We calculated the densities of states near the Fermi level of 14 crystals of two elements with PBEsol. The runs were done in FLEUR. The table below collects the results. The geometries come from an earlier relaxation with r2SCAN. The mean atomic mass is not a computed result. It follows directly from the chemical formula.

```
crystal    structure  mean atomic mass (u)  DOS within 0.2 eV of the Fermi level (states/eV per atom)
Pt3Ru5         P-6m2                136.32                                                      1.118
Co2Ge       P6_3/mmc                 63.50                                                      1.065
Zr3Mo2          R-3m                 93.11                                                      1.040
Nb3Sn     Cu3Au type                 99.36                                                      1.028
Ta2Ru         I4/mmm                154.32                                                      0.901
CoP          WC type                 44.95                                                      0.730
LuNi2    cubic Laves                 97.45                                                      0.653
TaS          WC type                106.50                                                      0.617
NbMo       CsCl type                 94.43                                                      0.597
Au5Sn          F-43m                183.93                                                      0.574
TiNi3     Cu3Au type                 55.99                                                      0.461
Zr3N2           R-3c                 60.34                                                      0.452
WAs2            C2/m                111.23                                                      0.391
InCu2         I4/mmm                 80.64                                                      0.238
```

The density of states near the Fermi level reaches its maximum of 1.118 states/eV per atom for Pt3Ru5. Its minimum, 0.238 states/eV per atom, belongs to InCu2. The table gives no clear link between the density of states near the Fermi level and the mean atomic mass.